### How films that contain aluminium compare in band gap and electron affinity

Here we compare 7 films that contain aluminium by their band gap and electron affinity. Every value comes from a PBE+D3(BJ) calculation in CP2K. A prior relaxation with LDA fixes the crystal structures used here.

| crystal | crystal structure | film | band gap (eV) | electron affinity (eV) |
|---|---|---|---|---|
| Al4C3(11-20) | R-3m | 5.0 Å | 0.204 | 4.3 |
| GaAlAs2(010) | Cm | 6.0 Å | 0.917 | 4.3 |
| Al3GaSbAs3(010) | Cm | 8.1 Å | 0.939 | 4.2 |
| AlN(110) | zinc blende | 4.6 Å | 1.690 | 3.3 |
| Al2O3(0001) | – | 9 Å, Al at the surface | 4.952 | 1.4 |
| Al3InO6(0001) | – | 9 Å, In at the surface | 1.994 | 2.3 |
| La2AlGaO6(11-20) | R-3 | 5.4 Å | 3.410 | 2.4 |

Between Al4C3(11-20), at 0.204 eV, and Al2O3(0001), at 4.952 eV, lie the band gaps of all the other crystals. Sort the crystals by band gap, and their electron affinities mostly run the other way. Compare La2AlGaO6(11-20) with Al3InO6(0001). The band gap is larger for La2AlGaO6(11-20), 3.410 eV against 1.994 eV, and still the electron affinity of La2AlGaO6(11-20) is larger: 2.4 eV against 2.3 eV. Split the table in two: 3 crystals contain oxygen and average a band gap of 3.452 eV, and the remaining ones average 0.938 eV.